Listed below are 12 crystals of two elements with their density and effective hole mass, all calculated with LDA using ABINIT.

```json
[
  {"crystal": "SnO2 (rutile)", "density (g/cm³)": 7.0, "hole mass (mₑ)": 1.38},
  {"crystal": "CdF2 (fluorite)", "density (g/cm³)": 6.7, "hole mass (mₑ)": 2.81},
  {"crystal": "SnO2 (P6_3mc)", "density (g/cm³)": 6.7, "hole mass (mₑ)": 1.33},
  {"crystal": "AlN (rock salt)", "density (g/cm³)": 4.2, "hole mass (mₑ)": 0.60},
  {"crystal": "GaS (P-6m2)", "density (g/cm³)": 4.1, "hole mass (mₑ)": 0.37},
  {"crystal": "SrS (rock salt)", "density (g/cm³)": 3.9, "hole mass (mₑ)": 0.48},
  {"crystal": "BaCl2 (fluorite)", "density (g/cm³)": 3.8, "hole mass (mₑ)": 1.06},
  {"crystal": "SiC7 (P-43m)", "density (g/cm³)": 3.5, "hole mass (mₑ)": 0.42},
  {"crystal": "Si3C5 (P-43m)", "density (g/cm³)": 3.4, "hole mass (mₑ)": 0.48},
  {"crystal": "BeO (wurtzite)", "density (g/cm³)": 3.1, "hole mass (mₑ)": 1.05},
  {"crystal": "CaS (rock salt)", "density (g/cm³)": 2.8, "hole mass (mₑ)": 0.45},
  {"crystal": "AlP (zinc blende)", "density (g/cm³)": 2.4, "hole mass (mₑ)": 0.35}
]
```

Most crystals with a larger effective hole mass also show a higher density. Compared with GaS, BeO goes against the tendency. Its effective hole mass is larger (1.05 mₑ against 0.37 mₑ), but its density is lower (3.1 g/cm³ against 4.1 g/cm³). Averaged over the 3 crystals that contain sulfur, the effective hole mass is 0.43 mₑ. The remaining crystals average 1.05 mₑ. The largest effective hole mass in the table belongs to CdF2, at 2.81 mₑ, and the smallest to AlP, at 0.35 mₑ.

Volumes from LDA are usually slightly smaller than measured volumes. Densities from LDA are correspondingly slightly too high.